**Table of effective hole mass, formation energy and minimum direct gap for crystals that contain oxygen**

In this exercise we work with 8 crystals that contain oxygen, whose effective hole mass, formation energy and minimum direct gap were computed at the LDA level in Quantum ESPRESSO.

| crystal | structure | hole mass (mₑ) | formation energy (eV/atom) | minimum direct gap (eV) |
|---|---|---|---|---|
| Si3GeO8 | C2 | 2.3 | -2.819 | 4.835 |
| Ba6Na2BiSbO12 | R-3 | 2.3 | -2.481 | 2.333 |
| Li2MoSnO6 | R-3 | 1.8 | -2.227 | 2.793 |
| TiSi3O8 | R3m | 1.5 | -3.127 | 4.461 |
| KLaZr2O6 | I-42m | 1.2 | -3.559 | 3.815 |
| ZnO | rock salt | 0.7 | -1.581 | 2.666 |
| VInPb2O6 | Amm2 | 0.6 | -1.968 | 2.455 |
| Cu3AgO2 | Cmce | 0.3 | -0.438 | 0.557 |

As a rule, though not without exceptions, a larger minimum direct gap goes with a lower formation energy in this table. Against the tendency, Si3GeO8 combines a larger minimum direct gap than KLaZr2O6 (4.835 eV against 3.815 eV) with a formation energy that is higher (-2.819 eV/atom against -3.559 eV/atom).